For 18 crystals that contain ruthenium we list here the formation energy and maximum atomic spin moment, which were obtained from calculations with PBE, carried out in VASP. Of the quantities in the table, only the mean atomic mass is not a calculated result, being given by the formula of each crystal. It should be kept in mind that such calculations say nothing about whether every one of these crystals can be made. Some exist only on paper.

| crystal | formation energy (eV/atom) | mean atomic mass (u) | max. spin moment of an atom (μB) |
|---|---|---|---|
| LuRu5 (P6/mmm) | 0.169 | 113.4 | 0.3 |
| CoIrRu2 (P3m1) | 0.033 | 113.3 | 1.7 |
| Cd3CoAgRu3 (P4mm) | 0.352 | 100.9 | 1.6 |
| NiRu (P3m1) | 0.142 | 79.9 | 0.2 |
| V2Ru21B6 (Fm-3m) | -0.132 | 78.9 | 0.0 |
| FeRu (Cmmm) | 0.260 | 78.5 | 2.6 |
| Co2CuRu (Cm) | 0.207 | 70.6 | 1.6 |
| NiRu3Si2Ge (Pnma) | -0.439 | 70.1 | 0.0 |
| Co8RhRu (P3m1) | 0.072 | 67.5 | 1.7 |
| La2Ni3RuSi4 (P4mm) | -0.735 | 66.7 | 0.0 |
| Co3Ni3RuGe (R3) | 0.124 | 65.8 | 1.4 |
| BaRu2SnO6 (Imm2) | -1.330 | 55.4 | 0.8 |
| Sr2HfRuO6 (P4/mcc) | -2.594 | 55.1 | 1.4 |
| CrRuMoB2 (Pnnm) | -0.360 | 54.1 | 0.0 |
| NbCr2RuC2 (P4mm) | 0.030 | 53.7 | 0.5 |
| Ba2TiRuO6 (P4/mmm) | -2.425 | 52.0 | 0.5 |
| NaLaRu2O6 (Amm2) | -1.688 | 46.0 | 0.5 |
| CrRuO3 (R3c) | -1.342 | 40.2 | 2.3 |

Among these crystals the formation energy is highest for Cd3CoAgRu3, at 0.352 eV/atom, and lowest for Sr2HfRuO6, at -2.594 eV/atom. The mean atomic mass broadly follows the formation energy, so that crystals whose formation energy is higher tend to have a mean atomic mass that is higher too. Compare Co2CuRu and CoIrRu2. Although the formation energy of Co2CuRu is higher (0.207 eV/atom against 0.033 eV/atom), its mean atomic mass (70.6 u) is lower than the 113.3 u of CoIrRu2. The comparison of Co3Ni3RuGe with V2Ru21B6 also runs against the trend. With a formation energy of 0.124 eV/atom, Co3Ni3RuGe exceeds the -0.132 eV/atom of V2Ru21B6 and thus has the higher formation energy, but its mean atomic mass (65.8 u) is lower than the value of 78.9 u obtained for V2Ru21B6.